Crystals that contain zinc: band gaps

Calculations with revTPSS in VASP were carried out for 10 crystals that contain zinc, and the resulting band gaps are tabulated below. Prior to these calculations, the structures had been relaxed with r2SCAN. The mean atomic mass column follows directly from the formula, not from the calculations.

<table>
<tr><th>crystal</th><th>band gap (eV)</th><th>mean atomic mass (u)</th></tr>
<tr><td>Mg4ZnO5 (I4/mmm)</td><td>2.82</td><td>24.26</td></tr>
<tr><td>Mg2ZnO3 (P-3m1)</td><td>3.16</td><td>27.00</td></tr>
<tr><td>ZnSiCl6 (P3)</td><td>2.05</td><td>38.27</td></tr>
<tr><td>ZnSiCl6 (P-3)</td><td>2.06</td><td>38.27</td></tr>
<tr><td>Zn2NiCuS8 (P-1)</td><td>0.00</td><td>42.46</td></tr>
<tr><td>Na6ZnSn2 (C2/m)</td><td>0.00</td><td>48.97</td></tr>
<tr><td>ZnCdO2 (P3m1)</td><td>0.00</td><td>52.45</td></tr>
<tr><td>ZnPt3O6 (Cmmm)</td><td>0.41</td><td>74.66</td></tr>
<tr><td>ZnPtTeSe (P4/mmm)</td><td>0.00</td><td>116.76</td></tr>
<tr><td>ZnCd2Hg3Te6 (P3m1)</td><td>0.00</td><td>138.13</td></tr>
</table>

Crystals with a higher mean atomic mass tend to have a smaller band gap. An exception is ZnPt3O6: its mean atomic mass is higher than that of Zn2NiCuS8 (74.66 u against 42.46 u), yet its band gap is larger (0.41 eV against 0.00 eV).